The table below holds calculated values of surface energy and mean nearest-neighbour distance for 12 films that contain nickel. All of them come from MACE-MPA-0 runs in MACE.

<table>
<tr><th>crystal</th><th>crystal structure</th><th>film</th><th>surface energy (J/m²)</th><th>mean nearest-neighbour distance (Å)</th></tr>
<tr><td>BaTiNi2Sb2(11-20)</td><td>R3m</td><td>6.4 Å</td><td>0.87</td><td>2.556</td></tr>
<tr><td>MnFeNiPt(110)</td><td>P4mm</td><td>5.7 Å</td><td>1.90</td><td>2.530</td></tr>
<tr><td>Ni3Sn(100)</td><td>Pmmn</td><td>4.3 Å</td><td>1.26</td><td>2.528</td></tr>
<tr><td>Ta2Ni3(110)</td><td>P4/nmm</td><td>4.4 Å</td><td>1.89</td><td>2.464</td></tr>
<tr><td>NiMo2(101)</td><td>I4/mcm</td><td>3.7 Å</td><td>2.42</td><td>2.451</td></tr>
<tr><td>CoNi(110)</td><td>P4/mmm</td><td>8.6 Å</td><td>2.45</td><td>2.428</td></tr>
<tr><td>FeNi(100)</td><td>P4/nmm</td><td>6.2 Å</td><td>2.55</td><td>2.422</td></tr>
<tr><td>Al4Ni3(001)</td><td>C2/m</td><td>6.2 Å</td><td>1.89</td><td>2.412</td></tr>
<tr><td>TaNiSi2(100)</td><td>Pmn2_1</td><td>8.2 Å</td><td>1.53</td><td>2.399</td></tr>
<tr><td>NiSi2(110)</td><td>fluorite</td><td>9.6 Å</td><td>1.17</td><td>2.315</td></tr>
<tr><td>Ni2SiGe(100)</td><td>Pmn2_1</td><td>8.4 Å</td><td>1.58</td><td>2.305</td></tr>
<tr><td>YNiC2(010)</td><td>Amm2</td><td>9.0 Å</td><td>2.12</td><td>1.805</td></tr>
</table>

BaTiNi2Sb2(11-20) shows the lowest surface energy, 0.87 J/m², and FeNi(100) the highest, 2.55 J/m². The table reveals no clear link between the surface energy and the mean nearest-neighbour distance.